Calculated effective electron mass, volume per atom and effective hole mass for crystals of space group P3m1

For 11 crystals of space group P3m1, the table gives the effective electron mass, volume per atom and effective hole mass. These values come from calculations with r2SCAN, carried out in the unnamed plane-wave code. The column for mean atomic mass is determined by the formula alone, not by the calculations.

<table>
<tr><th>crystal</th><th>electron mass (mₑ)</th><th>volume per atom (Å³)</th><th>mean atomic mass (u)</th><th>hole mass (mₑ)</th></tr>
<tr><td>ScGa2BN4</td><td>0.780</td><td>10.83</td><td>31.4</td><td>0.80</td></tr>
<tr><td>YSc3Al4In4N12</td><td>0.580</td><td>11.05</td><td>40.0</td><td>0.73</td></tr>
<tr><td>HfSi4C5</td><td>0.497</td><td>11.40</td><td>35.1</td><td>0.44</td></tr>
<tr><td>YGaBN3</td><td>0.239</td><td>11.61</td><td>35.2</td><td>0.60</td></tr>
<tr><td>MgZn2Cd3O6</td><td>0.156</td><td>13.95</td><td>49.0</td><td>0.51</td></tr>
<tr><td>Si2Ge</td><td>0.272</td><td>20.91</td><td>42.9</td><td>0.18</td></tr>
<tr><td>MgZn5Se2S4</td><td>0.186</td><td>21.12</td><td>53.1</td><td>0.44</td></tr>
<tr><td>Mg6TeSeS4</td><td>0.261</td><td>24.91</td><td>40.1</td><td>0.49</td></tr>
<tr><td>Mg2Cd2TeSe3</td><td>0.157</td><td>29.28</td><td>79.7</td><td>0.49</td></tr>
<tr><td>Zn2CdTe3</td><td>0.104</td><td>30.71</td><td>104.3</td><td>0.24</td></tr>
<tr><td>ZnCd5Te4Se2</td><td>0.099</td><td>31.94</td><td>108.0</td><td>0.28</td></tr>
</table>

There is a tendency here: where the volume per atom is larger, the mean atomic mass is mostly higher as well. One exception is Mg6TeSeS4 compared with MgZn2Cd3O6. Although the volume per atom of Mg6TeSeS4 is larger, at 24.91 Å³ against 13.95 Å³, its mean atomic mass of 40.1 u is lower than the 49.0 u of MgZn2Cd3O6. If we separate out the 4 crystals that contain tellurium, their mean volume per atom is 29.21 Å³, against 14.41 Å³ for the rest.